The table lists formation energy, mean nearest-neighbour distance and density for 14 crystals that contain aluminium, all calculated with PET-OMAD-S in UPET.

| crystal | formation energy (eV/atom) | mean nearest-neighbour distance (Å) | density (g/cm³) |
|---|---|---|---|
| Li4Al4Si3Ge (P-43m) | -0.23 | 2.55 | 2.352 |
| AlB2N3 (R32) | -0.88 | 1.52 | 2.672 |
| Al2Si (I4/mmm) | 0.11 | 2.74 | 2.960 |
| ScAl6GaN8 (Pm) | -1.38 | 1.90 | 3.661 |
| AlGa5P6 (Cm) | -0.42 | 2.36 | 3.853 |
| YScAlN3 (Cc) | -1.63 | 1.99 | 4.156 |
| AlGa6As5P2 (Cm) | -0.35 | 2.40 | 4.764 |
| AlIn2SbAs2 (I-4m2) | -0.20 | 2.60 | 5.176 |
| AlGaIn8As10 (Cm) | -0.22 | 2.56 | 5.407 |
| AlCu (WC type) | -0.13 | 2.57 | 5.687 |
| YAlInN3 (C2/m) | -0.83 | 2.14 | 6.318 |
| AlIn3 (P4/mmm) | 0.09 | 3.09 | 6.581 |
| Lu2AlGaB8 (Amm2) | -0.32 | 1.95 | 7.587 |
| Al2Ru3Mo3 (R32) | -0.17 | 2.49 | 9.359 |

There is a general tendency here for a higher formation energy to go with a larger mean nearest-neighbour distance. AlB2N3 goes against this: its formation energy is higher than that of YScAlN3 (-0.88 eV/atom against -1.63 eV/atom), yet its mean nearest-neighbour distance of 1.52 Å is smaller than the 1.99 Å of YScAlN3. Lu2AlGaB8 and AlGa5P6 also go against the trend. Lu2AlGaB8 has the higher formation energy (-0.32 eV/atom against -0.42 eV/atom), yet its mean nearest-neighbour distance is smaller (1.95 Å against 2.36 Å). Caution: some of these crystals exist only on paper, and the calculations cannot tell which of them can be made.